# Band gap, ionisation energy and electron affinity of films with (001) faces

The table lists the band gap, ionisation energy and electron affinity of 8 films with (001) faces. All values were calculated with PBE in VASP.

| crystal | crystal structure | film | band gap (eV) | ionisation energy (eV) | electron affinity (eV) |
|---|---|---|---|---|---|
| Sc2AlN3(001) | C2/m | 17.7 Å | 0.65 | 3.57 | 2.923 |
| Si(001) | diamond | 10.9 Å, H-capped | 1.20 | 5.02 | 3.821 |
| Zr5Se2O8(001) | – | 14 Å, Se at the surface | 1.72 | 6.22 | 4.503 |
| Zr3HfO8(001) | Immm | 10.4 Å | 2.65 | 6.89 | 4.246 |
| TlI(001) | rock salt | 3.6 Å | 2.71 | 5.31 | 2.599 |
| Rb5H4Cl(001) | I4/mmm | 12.4 Å | 2.77 | 3.62 | 0.844 |
| MgHf2O5(001) | Cmcm | 15.7 Å | 3.61 | 5.43 | 1.828 |
| KF(001) | – | 8 Å, K at the surface | 5.11 | 5.97 | 0.855 |

The electron affinity and the band gap tend to move in opposite directions. A crystal with a larger electron affinity usually has a smaller band gap. An exception is Zr5Se2O8(001). Its electron affinity is larger than that of Sc2AlN3(001), at 4.503 eV against 2.923 eV. Its band gap is larger, though, at 1.72 eV against 0.65 eV.

KF(001) has the largest band gap in the table, at 5.11 eV. Sc2AlN3(001) has the smallest band gap, at 0.65 eV. The electron affinity of Rb5H4Cl(001) (0.844 eV) is close to that of KF(001) (0.855 eV). The band gap is not close, though. It is 2.77 eV for Rb5H4Cl(001) and 5.11 eV for KF(001).